### Band gap and ionisation energy of films that contain aluminium, calculated values

Below are 8 films that contain aluminium with their band gap and ionisation energy. The values were calculated with vdW-DF-cx, using SIESTA. The geometries come from a prior relaxation with r2SCAN.

| crystal | crystal structure | film | band gap (eV) | ionisation energy (eV) |
|---|---|---|---|---|
| Sc4AlGaN6(010) | C2/m | 9.2 Å | 1.145 | 3.222 |
| Al3InN4(010) | Cm | 8.0 Å | 1.621 | 5.380 |
| ScAl3N4(11-20) | P3m1 | 8.0 Å | 2.543 | 4.861 |
| Al4SbAs2P(11-20) | P3m1 | 8.2 Å | 1.409 | 5.095 |
| Al5AsP4(100) | Imm2 | 7.8 Å | 1.396 | 5.532 |
| Sc4AlN5(010) | Immm | 8.9 Å | 0.346 | 3.586 |
| AlN(10-10) | wurtzite | 8.1 Å | 2.611 | 5.663 |
| Al2GaIn2As5(11-20) | R3m | 8.3 Å | 1.240 | 5.079 |

Of the crystals in the table, AlN(10-10) has the largest band gap, 2.611 eV, and Sc4AlN5(010) the smallest band gap, 0.346 eV. Crystals with a higher ionisation energy mostly have a larger band gap as well, though not without exceptions. Not every pair follows the tendency. Al5AsP4(100) has a higher ionisation energy than ScAl3N4(11-20) (5.532 eV against 4.861 eV), yet its band gap of 1.396 eV is smaller than the 2.543 eV of ScAl3N4(11-20).